# Computed defect formation energy and outward shift of the neighbours of selected point defects in crystals that contain zinc

This table collects calculated defect formation energy and outward shift of the neighbours for 11 point defects in crystals that contain zinc. All values come from MACE-MPA-0 calculations carried out in MACE 0.3.16.

```
crystal     crystal structure                                                                                         defect  defect formation energy (eV)  mean outward shift of neighbours (Å)
ZnCu2GeS4               I-42m                                                                   Cu vacancy, cell of 31 atoms                          0.56                                -0.060
Zn2InCuSe4              I-42m                                                                   Zn vacancy, cell of 31 atoms                          1.79                                -0.123
MgZn3Cd2O6                 Cm                                                      O vacancy (site 1 of 6), cell of 35 atoms                          2.85                                -0.088
ZnAl2S4                spinel                                                                   Zn vacancy, cell of 27 atoms                          3.24                                -0.017
MgZn4CdO6                Pmm2                                            O vacancy (next to 1 Cd and 3 Zn), cell of 23 atoms                          3.79                                -0.177
Zn3TeO6                    R3                                                     Zn vacancy (site 1 of 3), cell of 39 atoms                          4.45                                 0.118
InGaZnO4                  R3m                                            O vacancy (next to 1 Ga and 3 Zn), cell of 27 atoms                          4.61                                 0.014
Mg2ZnO3                 P-3m1  O vacancy (next to 3 Mg and 3 Zn), +1.2% biaxial strain in the (0001) plane, cell of 23 atoms                          5.66                                -0.048
YZnAsO                 P4/nmm                                                                    O vacancy, cell of 31 atoms                          5.79                                 0.165
Mg5ZnO6                  C2/m                                            O vacancy (next to 4 Mg and 2 Zn), cell of 23 atoms                          5.97                                -0.037
MgZnO2                   P3m1                         Mg vacancy, −4.5% biaxial strain in the (0001) plane, cell of 35 atoms                          6.51                                 0.130
```

The defect formation energy ranges from 0.56 eV for the Cu vacancy in ZnCu2GeS4 to 6.51 eV for the Mg vacancy in MgZnO2. As a rule, though not without exceptions, the crystals whose defect formation energy is higher also have the larger outward shift of the neighbours. The tendency does not hold for the O vacancy in MgZn4CdO6 and the Cu vacancy in ZnCu2GeS4. With a defect formation energy of 3.79 eV, the O vacancy in MgZn4CdO6 exceeds the Cu vacancy in ZnCu2GeS4 (0.56 eV), while its outward shift of the neighbours of -0.177 Å is smaller than the -0.060 Å of the Cu vacancy in ZnCu2GeS4. A further exception is found in the O vacancy in Mg5ZnO6 and the Zn vacancy in Zn3TeO6. Although the defect formation energy of the O vacancy in Mg5ZnO6 is higher, at 5.97 eV compared with 4.45 eV, its outward shift of the neighbours (-0.037 Å) is smaller than that of the Zn vacancy in Zn3TeO6 (0.118 Å). Splitting the table gives a mean defect formation energy of 4.95 eV for the 8 crystals that contain oxygen and of 1.86 eV for all others.

Defect energies are given for neutral defects, with atoms exchanged with the pure elements.